Calculated band gap and surface energy of films that contain lead

Below are the band gap and surface energy of 12 films that contain lead. All values come from calculations with PBE in Quantum ESPRESSO 7.5.

```
crystal,crystal structure,film,band gap (eV),surface energy (J/m²)
PbF2(001),Pnma,7.8 Å,4.42,0.16
Pb3Te2S(10-10),P-3m1,15.6 Å,0.55,0.31
SnPb4Se5(100),I4/mmm,4.4 Å,1.38,0.17
Sn2Pb3SeS4(11-20),R3m,8.5 Å,1.13,0.18
GePb(110),zinc blende,6.8 Å,0.00,0.46
WPb2(0001),P6_222,10.1 Å,0.00,0.45
Si2Ge3Pb(100),I-4m2,6.2 Å,0.00,0.67
Pb5Te4Se(100),C2/m,13.2 Å,0.90,0.30
MgPbO2(100),P4/nmm,4.8 Å,0.00,1.04
CdPtPb(100),P4/nmm,9.5 Å,0.00,0.53
Sn2Pb3Se3S2(11-20),R-3m,4.3 Å,1.44,0.14
Hf2SiPb(100),Pmn2_1,5.9 Å,0.00,1.20
```

In general, a larger band gap goes with a lower surface energy in this table. With a band gap of 4.42 eV, PbF2(001) exceeds Sn2Pb3Se3S2(11-20) (1.44 eV) in this respect, yet the surface energy of PbF2(001), 0.16 J/m², is higher than that of Sn2Pb3Se3S2(11-20), 0.14 J/m².